Crystals of space group Immm: calculated formation energy, density and mean nearest-neighbour distance

The table below lists the formation energy, density and mean nearest-neighbour distance of 9 crystals of space group Immm, calculated with LDA in SIESTA. The mean atomic mass was obtained from the formula and not from the calculations.

| crystal | formation energy (eV/atom) | density (g/cm³) | mean atomic mass (u) | mean nearest-neighbour distance (Å) |
|---|---|---|---|---|
| Sc3FeC4 | -0.5918 | 4.699 | 29.84 | 1.855 |
| Sc3RuC4 | -0.6037 | 5.361 | 35.50 | 1.868 |
| Y3Sb2P | -1.3781 | 5.843 | 90.20 | 2.888 |
| Ti2MoN3 | -1.8952 | 6.918 | 38.95 | 2.080 |
| BiSbSe3 | -0.1262 | 7.167 | 113.53 | 2.904 |
| Zn2HgSe3 | -0.3120 | 7.944 | 94.71 | 2.633 |
| TiPd2 | -0.6803 | 9.999 | 86.90 | 2.646 |
| VPd2 | -0.3204 | 10.808 | 87.93 | 2.642 |
| TaPd2 | -0.5148 | 14.674 | 131.26 | 2.740 |

Of all entries, BiSbSe3 shows the largest mean nearest-neighbour distance, 2.904 Å, and Sc3FeC4 the smallest, 1.855 Å. In general, a higher mean atomic mass is accompanied by a larger mean nearest-neighbour distance. An exception is Zn2HgSe3: its mean atomic mass (94.71 u) is higher than that of TiPd2 (86.90 u), yet its mean nearest-neighbour distance (2.633 Å) is smaller than that of TiPd2 (2.646 Å).